For 13 sheets that contain iodine, the electron affinity, band gap and ionisation energy were calculated with LDA in GPAW and are given in the table.

| crystal | form | electron affinity (eV) | band gap (eV) | ionisation energy (eV) |
|---|---|---|---|---|
| ZrI2 | single layer | 3.863 | 0.427 | 4.29 |
| LiGaI4 | single layer | 5.439 | 0.638 | 6.08 |
| ZrHfI2N2 | single layer | 4.446 | 0.681 | 5.13 |
| ZrHfAs2I2 | single layer | 3.992 | 0.824 | 4.82 |
| ZrHfP2I2 | single layer | 3.950 | 0.847 | 4.80 |
| LiAlI4 | single layer | 4.534 | 1.460 | 5.99 |
| ZnI2 | single layer | 4.227 | 1.872 | 6.10 |
| CuI | single layer | 2.783 | 2.040 | 4.82 |
| ZnCd3I8 | single layer | 4.094 | 2.172 | 6.27 |
| PbI2 | single layer | 4.000 | 2.372 | 6.37 |
| MgI2 | single layer | 2.943 | 3.538 | 6.48 |
| Mg4I3Br5 | single layer | 2.691 | 3.828 | 6.52 |
| Mg3ICl5 | 2 layers | 2.510 | 4.746 | 7.26 |

Where the ionisation energy is higher, the band gap is mostly larger too. Compare LiGaI4 with CuI: ionisation energy 6.08 eV against 4.82 eV, band gap 0.638 eV against 2.040 eV. The ionisation energy of LiGaI4 is higher, yet its band gap is smaller. Averaged over the 4 crystals that contain zirconium, the ionisation energy is 4.76 eV. For the remaining crystals it is 6.21 eV. Of all entries, Mg3ICl5 has the highest ionisation energy, at 7.26 eV, and ZrI2 the lowest, at 4.29 eV.